# Calculated volume per atom, maximum atomic spin moment and formation energy for crystals that contain indium

Calculated data: volume per atom, maximum atomic spin moment and formation energy of 9 crystals that contain indium. Method: PBE+U. Program: VASP.

```json
[
  {"crystal": "SrMnInF7", "structure": "C2/c", "volume per atom (Å³)": 14.4, "max. spin moment of an atom (μB)": 4.7, "formation energy (eV/atom)": -3.24},
  {"crystal": "Ti3VIn2O9", "structure": "C2/m", "volume per atom (Å³)": 14.3, "max. spin moment of an atom (μB)": 1.0, "formation energy (eV/atom)": -2.77},
  {"crystal": "Ba4In2Co2O9", "structure": "Fmmm", "volume per atom (Å³)": 17.1, "max. spin moment of an atom (μB)": 2.5, "formation energy (eV/atom)": -2.31},
  {"crystal": "InCoAg2F7", "structure": "Imma", "volume per atom (Å³)": 15.1, "max. spin moment of an atom (μB)": 2.8, "formation energy (eV/atom)": -2.13},
  {"crystal": "Li4In3CoO8", "structure": "C2/m", "volume per atom (Å³)": 10.8, "max. spin moment of an atom (μB)": 0.0, "formation energy (eV/atom)": -1.95},
  {"crystal": "InCo8O13", "structure": "R-3", "volume per atom (Å³)": 11.0, "max. spin moment of an atom (μB)": 2.9, "formation energy (eV/atom)": -1.16},
  {"crystal": "Eu7Ga12InCo4", "structure": "P4/m", "volume per atom (Å³)": 22.0, "max. spin moment of an atom (μB)": 6.8, "formation energy (eV/atom)": -0.33},
  {"crystal": "Eu2In8Co", "structure": "P4/mmm", "volume per atom (Å³)": 25.2, "max. spin moment of an atom (μB)": 6.7, "formation energy (eV/atom)": -0.26},
  {"crystal": "Na2EuIn4", "structure": "Cmcm", "volume per atom (Å³)": 30.0, "max. spin moment of an atom (μB)": 6.8, "formation energy (eV/atom)": -0.20}
]
```

Na2EuIn4 has the largest volume per atom in the table, 30.0 Å³. Li4In3CoO8 has the smallest volume per atom, 10.8 Å³. There is a tendency here. Crystals with a larger volume per atom usually have a larger maximum atomic spin moment. An example that breaks the trend is Ba4In2Co2O9, whose volume per atom of 17.1 Å³ is larger than the 14.4 Å³ of SrMnInF7, but whose maximum atomic spin moment of 2.5 μB is smaller than the 4.7 μB of SrMnInF7. Split the table by whether the crystals contain europium. The 3 that do have a mean volume per atom of 25.7 Å³. The others average 13.8 Å³. Compare Li4In3CoO8 with InCo8O13. Volume per atom: 10.8 Å³ and 11.0 Å³, nearly the same. Maximum atomic spin moment: 0.0 μB and 2.9 μB, clearly different.